### Table of minimum direct gaps for crystals of two elements

The following table gives the minimum direct gaps of 15 crystals of two elements. The values are results of HISS calculations carried out in the unnamed plane-wave code. The crystal structures had been relaxed beforehand with HSE06. The mean atomic mass is fixed by the composition and is not an outcome of the calculations.

| crystal | structure | mean atomic mass (u) | minimum direct gap (eV) |
|---|---|---|---|
| Sn2Te5 | C2/m | 125.1 | 1.3 |
| ZnTe | P6_422 | 96.5 | 1.7 |
| ZnSe | R3m | 72.2 | 2.8 |
| HfO2 | Pca2_1 | 70.2 | 7.3 |
| RuSi | P2_13 | 64.6 | 1.1 |
| SiSe2 | C222_1 | 62.0 | 3.3 |
| In2O3 | R-3c | 55.5 | 3.8 |
| SrS3 | Aea2 | 46.0 | 2.6 |
| ZrO2 | P2_1/c | 41.1 | 6.2 |
| GeO2 | P4_12_12 | 34.9 | 6.6 |
| GeN2 | Pa-3 | 33.5 | 5.3 |
| SiS2 | C222_1 | 30.7 | 4.3 |
| SiO2 | C222_1 | 20.0 | 8.4 |
| BeO | P4_2/mnm | 12.5 | 10.4 |
| Li2O | antifluorite | 10.0 | 8.2 |

Sorting the table by mean atomic mass shows the minimum direct gap decreasing for the most part. A departure from this is found for HfO2 and SrS3. Although the mean atomic mass of HfO2 is higher (70.2 u versus 46.0 u), its minimum direct gap is larger (7.3 eV versus 2.6 eV). Of the crystals in the table, BeO has the largest minimum direct gap, at 10.4 eV, and RuSi the smallest, at 1.1 eV.